## Computed maximum atomic spin moment and maximum gap near the Fermi level across point defects in crystals that contain antimony

Below are 9 point defects in crystals that contain antimony with their maximum atomic spin moment and maximum gap near the Fermi level, as calculated using the unnamed plane-wave code with PBEsol.

```
crystal,crystal structure,defect,max. spin moment of an atom (μB),max. gap near the Fermi level (eV)
B3Sb2P,P3m1,"Sb vacancy (site 1 of 2), +1% biaxial strain in the (0001) plane, cell of 53 atoms",0.2,0.21
Mg2InSbN4,Pmn2_1,"Au-doped, cell of 32 atoms",0.2,0.25
Sb4Te2SeS3,–,"Sn-doped, sheet, cell of 40 atoms",0.1,0.35
GeSb2Te4,–,"Cd-doped, sheet, cell of 28 atoms",0.1,0.40
CdSbS2Br,C2/m,25% Si,0.2,0.40
Bi4Sb2Te9,–,"Ti-doped, sheet, cell of 30 atoms",0.7,0.57
CsMnSb,P4/nmm,"Bi-doped, cell of 24 atoms",3.8,0.59
K2TaSbO6,Fm-3m,"far pair of N dopants, cell of 40 atoms",0.6,1.65
Eu3Sb5O12,I-43m,"O interstitial, cell of 41 atoms",6.0,2.04
```

Crystals with a larger maximum gap near the Fermi level mostly have a larger maximum atomic spin moment as well, though not in every case. One exception: Cd-doped GeSb2Te4 has the larger maximum gap near the Fermi level (0.40 eV against 0.21 eV for the Sb vacancy in B3Sb2P), yet its maximum atomic spin moment (0.1 μB) is smaller than that of the Sb vacancy in B3Sb2P (0.2 μB). Maximum gap near the Fermi level ranges from 0.21 eV for the Sb vacancy in B3Sb2P up to 2.04 eV for the O interstitial in Eu3Sb5O12.